Crystals of space group C2/m that contain tin and their calculated maximum zone-centre phonon frequency without LO shift and minimum optical phonon frequency

We consider 11 crystals of space group C2/m that contain tin. Their maximum zone-centre phonon frequency without LO shift and minimum optical phonon frequency, given in the table, are results of PBE calculations carried out in the unnamed plane-wave code. It should be kept in mind that the mean atomic mass follows from the formula alone and is not a computed result.

```
crystal    max. phonon at Γ, no LO shift (cm⁻¹)  mean atomic mass (u)  min. optical phonon at Γ (cm⁻¹)
Ni3Sn2Sb2                                 221.7                  93.9                               85
Ti5SnN6                                   571.0                  36.8                              126
InAuSn                                    121.1                 143.5                               23
Ge3Sn                                     254.5                  84.1                               58
TiZn2SnO6                                 716.0                  39.3                             -192
HfSn3O8                                   721.2                  55.2                               92
Cu3Au5Sn8                                 188.6                 132.8                               29
BaSnP2O8                                 1138.3                  37.2                               36
Cu3AuSn4                                  205.3                 107.8                               47
KSn2BiO6                                  690.6                  58.1                              -49
Na2CoSnO4                                 528.2                  36.0                              147
```

On the whole, crystals with a higher mean atomic mass have a lower maximum zone-centre phonon frequency without LO shift. Consider, as a counterexample, HfSn3O8 and Na2CoSnO4. The mean atomic mass is 55.2 u for HfSn3O8 and 36.0 u for Na2CoSnO4, whereas the maximum zone-centre phonon frequency without LO shift is 721.2 cm⁻¹ and 528.2 cm⁻¹, so the maximum zone-centre phonon frequency without LO shift of HfSn3O8 is higher despite its higher mean atomic mass. Of the crystals in the table, BaSnP2O8 has the highest maximum zone-centre phonon frequency without LO shift, at 1138.3 cm⁻¹, and InAuSn the lowest, at 121.1 cm⁻¹. The mean maximum zone-centre phonon frequency without LO shift is 758.9 cm⁻¹ among the 5 crystals that contain oxygen and 260.4 cm⁻¹ among the rest. For Ti5SnN6 and BaSnP2O8, the mean atomic masses are nearly equal (36.8 u, 37.2 u), whereas the maximum zone-centre phonon frequencies without LO shift, 571.0 cm⁻¹ and 1138.3 cm⁻¹, differ markedly.

The phonon frequencies in the table include negative values. These correspond to imaginary frequencies, so the structure cannot be regarded as stable in this form.